This section reports the volume per atom and density of 12 crystals that contain carbon. The values were calculated with the chgnet package, using CHGNet 0.3.0. Mean atomic masses were derived from the formulas and are not outputs of the calculations.

\begin{tabular}{lrrr}
\hline
crystal & mean atomic mass (u) & volume per atom (Å³) & density (g/cm³) \\
\hline
Si7C (I-42m) & 26.08 & 17.3 & 2.5 \\
Si2SnCO8 (C2) & 26.24 & 12.8 & 3.4 \\
Si3GeSnC3 (P3m1) & 38.95 & 14.0 & 4.6 \\
Ge3Sn4C (P-43m) & 88.09 & 25.6 & 5.7 \\
Zr2Ti2CN3 (R3m) & 41.53 & 11.1 & 6.2 \\
SnC (zinc blende) & 65.36 & 16.5 & 6.6 \\
ZnFe3C (Pm-3m) & 48.99 & 10.9 & 7.5 \\
NbC (NiAs type) & 52.46 & 11.5 & 7.6 \\
Ti2Ta2NbVC6 (Amm2) & 56.13 & 10.7 & 8.7 \\
Mo2C (Pbcn) & 67.97 & 12.6 & 9.0 \\
TiTaNbC3 (I4mm) & 59.63 & 11.0 & 9.0 \\
TiTaC2 (R-3m) & 63.21 & 10.8 & 9.7 \\
\hline
\end{tabular}

The volumes per atom range from 10.7 Å³ for Ti2Ta2NbVC6 to 25.6 Å³ for Ge3Sn4C. When the crystals are compared in pairs, the one with the larger volume per atom usually has the lower density.

Compare Mo2C and ZnFe3C: the volume per atom is larger for Mo2C (12.6 Å³ against 10.9 Å³), whereas the density of Mo2C is higher (9.0 g/cm³ against 7.5 g/cm³). This does not follow the tendency. The mean atomic mass is 67.97 u for Mo2C and 48.99 u for ZnFe3C. This difference accounts for the greater density of Mo2C, even though its volume per atom is larger. A comparison of Si2SnCO8 and Mo2C shows that a similar volume per atom (12.8 Å³, 12.6 Å³) does not imply a similar density (3.4 g/cm³, 9.0 g/cm³).